The following table holds calculated values. It gives the lattice parameter c and refractive index for 11 crystals of space group Cmc2_1 that contain nitrogen. The calculations used PBEsol in the unnamed code.

| crystal | c (Å) | long-wavelength refractive index |
|---|---|---|
| Al2GaN3 | 5.0610 | 2.2 |
| AlGa2N3 | 5.1278 | 2.3 |
| Mg2AsN3 | 5.0361 | 2.2 |
| B3As2N | 5.0843 | 3.1 |
| Al3P2N | 5.8050 | 2.9 |
| Ti2N2O | 5.4235 | 2.5 |
| Li2PNO2 | 4.7060 | 1.7 |
| ScGa2N3 | 5.1689 | 2.5 |
| Ge2N2O | 5.1283 | 2.0 |
| Al2InN3 | 5.2309 | 2.4 |
| Si2N2O | 4.8651 | 1.8 |

Where the lattice parameter c is larger, the refractive index is usually higher too. Al2InN3 and B3As2N go against this tendency. The lattice parameter c of Al2InN3 is larger, at 5.2309 Å against 5.0843 Å. Yet its refractive index is lower, at 2.4 against 3.1. Al2GaN3 has a lattice parameter c of 5.0610 Å, close to the 5.0843 Å of B3As2N. Its refractive index of 2.2 is clearly apart from the 3.1 of B3As2N. Consider the 4 crystals that contain oxygen. Their refractive index has a mean of 2.0. The other crystals have a mean refractive index of 2.5. No crystal in the table has a refractive index above that of B3As2N, which is 3.1. None has a refractive index below that of Li2PNO2, which is 1.7.